## Data set of crystals of space group Pmn2_1 that contain phosphorus: minimum optical phonon frequency, density, Young's modulus and lattice parameter a

The table below gives minimum optical phonon frequency, density, Young's modulus and lattice parameter a for 9 crystals of space group Pmn2_1 that contain phosphorus, calculated with PET-OMAD-S using UPET.

```
crystal  min. optical phonon at Γ (cm⁻¹)  density (g/cm³)  Young's modulus (GPa)  a (Å)
B2PN                              230.93             3.24                  429.0  2.837
Al2PN                             112.17             2.82                  141.0  3.401
WBiP                               47.30            11.46                  132.8  3.088
InPd2P                             75.76             9.07                  107.3  3.350
Al3AsP2                            74.73             2.84                  103.0  3.916
Ga2AsP                             67.78             4.77                  101.8  3.910
Al2AsP                             81.74             3.07                   99.4  3.941
In2AsP                             48.15             5.20                   70.5  4.229
In2PBr                             34.48             5.35                   35.6  4.138
```

The highest Young's modulus here is that of B2PN, 429.0 GPa, and the lowest is that of In2PBr, 35.6 GPa. The lattice parameter a and the Young's modulus mostly move in opposite directions: a larger lattice parameter a usually comes with a lower Young's modulus. Al2PN and WBiP go against this tendency. Al2PN has the larger lattice parameter a of the two (3.401 Å against 3.088 Å), yet its Young's modulus (141.0 GPa) is higher than that of WBiP (132.8 GPa). Moving one element down a group of the periodic table gives Al2AsP 99.4 GPa, Ga2AsP 101.8 GPa, In2AsP 70.5 GPa. Here the Young's modulus shows no steady trend.